For 12 films with (11-20) faces, the electron affinity and minimum direct gap were computed with PBEsol in VASP, and the results appear in the table.

```
crystal             crystal structure                    film  electron affinity (eV)  minimum direct gap (eV)
AlGa2SbP2(11-20)                 P3m1                   6.0 Å                    4.95                     0.20
In2BAs3(11-20)                   P3m1                   6.0 Å                    4.26                     0.51
Al5SbAs4(11-20)                   R3m                   8.2 Å                    4.33                     1.14
ZnSiN2(11-20)                    P3m1                   4.6 Å                    4.47                     1.14
Al2AsP(11-20)                     R3m                  13.8 Å                    4.68                     1.18
KBiS2(11-20)                        –  10 Å, K at the surface                    3.19                     1.19
Cd2TeSe(11-20)                    R3m                   8.9 Å                    4.15                     1.32
GaAlSb2(11-20)                    R3m                   4.3 Å                    3.83                     1.33
Ga5As3P2(11-20)                   R3m                   3.9 Å                    3.75                     1.81
Na2Li2TeSe(11-20)                 R3m                   7.1 Å                    2.42                     2.21
Cs2HF(11-20)                     R-3m                   6.5 Å                    0.76                     2.41
Li2Ag2BrCl3(11-20)                R3m                   3.8 Å                    3.38                     3.05
```

- Where the minimum direct gap was larger, the electron affinity was usually smaller.
- The tendency did not hold for Al2AsP(11-20) and In2BAs3(11-20). Although Al2AsP(11-20) had the larger minimum direct gap, 1.18 eV against 0.51 eV, its electron affinity was larger (4.68 eV against 4.26 eV).
- Among these crystals, AlGa2SbP2(11-20) had the largest electron affinity, at 4.95 eV, and Cs2HF(11-20) the smallest, at 0.76 eV.